For 7 sheets that contain sulfur, the ionisation energy and band gap given below were obtained from TPSS calculations carried out in VASP. The crystal structures used here had previously been relaxed with PBEsol.

```
crystal,ionisation energy (eV),band gap (eV)
GeS,4.53,1.4
As2S3,5.47,1.1
BiPS3,5.62,0.8
BiSbS3,5.84,1.6
BiAsS3,5.86,1.5
Bi2S3,5.91,1.6
In2S3,5.93,2.0
```

In2S3 and BiPS3 mark the two ends of the band gap range, at 2.0 eV and 0.8 eV respectively. Ionisation energy and band gap are positively correlated in this set: crystals whose ionisation energy is higher mostly have a larger band gap. Compared with GeS, BiPS3 combines a higher ionisation energy (5.62 eV versus 4.53 eV) with a smaller band gap (0.8 eV versus 1.4 eV), contrary to the tendency stated above.